# Density, minimum optical phonon frequency and static permittivity of crystals of space group Pmn2_1

Here are the calculated density, minimum optical phonon frequency and static permittivity of 11 crystals of space group Pmn2_1. Method: r2SCAN, run in the unnamed code.

\begin{tabular}{lrrr}
\hline
crystal & density (g/cm³) & min. optical phonon at Γ (cm⁻¹) & static relative permittivity \\
\hline
InHO2 & 6.12 & 105.69 & 10.31 \\
GaHO2 & 5.41 & 158.02 & 11.87 \\
ScInN2 & 5.20 & 100.12 & 11.75 \\
Zn2SeS & 4.75 & 58.58 & 8.90 \\
ZnAg2SiS4 & 4.37 & 35.00 & 8.48 \\
Cu3PS4 & 4.24 & 67.65 & 9.94 \\
ZnCu2SiS4 & 4.04 & 65.60 & 8.79 \\
AlHO2 & 3.53 & 286.46 & 9.26 \\
LiAgCl2 & 3.32 & 19.09 & 5.49 \\
SiCN2 & 3.17 & 161.78 & 7.81 \\
Li3PO4 & 2.51 & 163.57 & 5.33 \\
\hline
\end{tabular}

A higher density tends to go with a higher static permittivity. ZnAg2SiS4 is an exception. Its density is higher than that of AlHO2 (4.37 g/cm³ against 3.53 g/cm³), but its static permittivity is lower (8.48 against 9.26).

The static permittivity follows no single direction down the group. The values are AlHO2 9.26, GaHO2 11.87, InHO2 10.31. Across the table, the static permittivity ranges from 5.33 for Li3PO4 to 11.87 for GaHO2.